## Calculated work function and density of states near the Fermi level for films that contain carbon

The table lists the work function and density of states near the Fermi level of 7 films that contain carbon. We calculate all values with r2SCAN in GPAW 26.7.0. The crystal structures come from an earlier relaxation with PBEsol.

```
crystal	crystal structure	film	work function (eV)	DOS within 0.2 eV of the Fermi level (states/eV per atom)
Y2C(10-11)	–	9 Å, Y at the surface	2.85	1.0
Lu2Y4C3(10-11)	–	9 Å, Lu at the surface	3.01	0.9
NbC(001)	–	9 Å, Nb at the surface	3.46	0.4
SiC(10-10)	NiAs type	9.9 Å	6.12	0.4
TiNbC2(10-10)	R-3m	3.6 Å	3.54	0.3
HfTa2V2C5(010)	Immm	6.6 Å	3.49	0.3
Si3C(11-20)	R3m	9.9 Å	4.85	0.3
```

As a rule, the table shows a lower density of states near the Fermi level for crystals whose work function is larger. The trend breaks for SiC(10-10) and HfTa2V2C5(010). Although the work function of SiC(10-10) is larger (6.12 eV, compared with 3.49 eV for HfTa2V2C5(010)), the density of states near the Fermi level of SiC(10-10) is higher (0.4 states/eV per atom, compared with 0.3 states/eV per atom).